**Crystals of space group P-3m1 that contain oxygen: elastic constant C13, density, maximum zone-centre phonon frequency without LO shift and elastic constant C44**

The table below lists elastic constant C13, density, maximum zone-centre phonon frequency without LO shift and elastic constant C44 for 15 crystals of space group P-3m1 that contain oxygen, all calculated with MACE-MPA-0 in MACE.

```
crystal     C13 (GPa)  density (g/cm³)  max. phonon at Γ, no LO shift (cm⁻¹)  C44 (GPa)
SrTiAl2O6      131.67             4.11                                 894.2         97
Ti4Al2CO       106.02             4.23                                 592.0        108
CsAg3O2          3.70             4.92                                 491.3          2
Mn2CdSiO6      107.62             5.10                                 666.5         43
Al3GaCu4O8      86.55             5.23                                 747.0         36
Ti2NbO6        203.29             5.26                                 510.2        130
NbV2O6         183.32             5.39                                 562.0        123
SrHfAl2O6      128.42             5.66                                 926.8         98
CdCu2SiO4      108.88             5.68                                 657.1         26
CdCu2GeO4       86.30             5.77                                 628.0         17
Cu2GeSnO4       89.23             5.78                                 609.5         20
CdCu2SnO4       83.01             5.85                                 641.9         12
Ce2TiO6        161.35             6.41                                 555.9        110
LuInCu2O4       88.77             6.82                                 671.7         18
Pb3SO2          61.81             9.11                                 318.1          9
```

The highest elastic constant C13 in the table belongs to Ti2NbO6 at 203.29 GPa, and the lowest to CsAg3O2 at 3.70 GPa. Crystals with a higher elastic constant C13 mostly have a higher elastic constant C44 as well, though not in every case. An exception shows up with SrTiAl2O6, whose elastic constant C13 of 131.67 GPa is higher than that of Ti4Al2CO (106.02 GPa). Its elastic constant C44, 97 GPa, is nonetheless lower than the 108 GPa of Ti4Al2CO. One more exception concerns Cu2GeSnO4 and Al3GaCu4O8. The elastic constant C13 is 89.23 GPa for Cu2GeSnO4 and 86.55 GPa for Al3GaCu4O8, so the elastic constant C13 of Cu2GeSnO4 is higher. Even so, Cu2GeSnO4 ends up with an elastic constant C44 of 20 GPa, which is lower than the 36 GPa of Al3GaCu4O8. The elastic constant C13 goes down steadily along CdCu2SiO4 108.88 GPa, CdCu2GeO4 86.30 GPa, CdCu2SnO4 83.01 GPa, as one element moves down its group. Splitting the table, the 4 crystals that contain titanium average 150.58 GPa in elastic constant C13, and the others 93.42 GPa.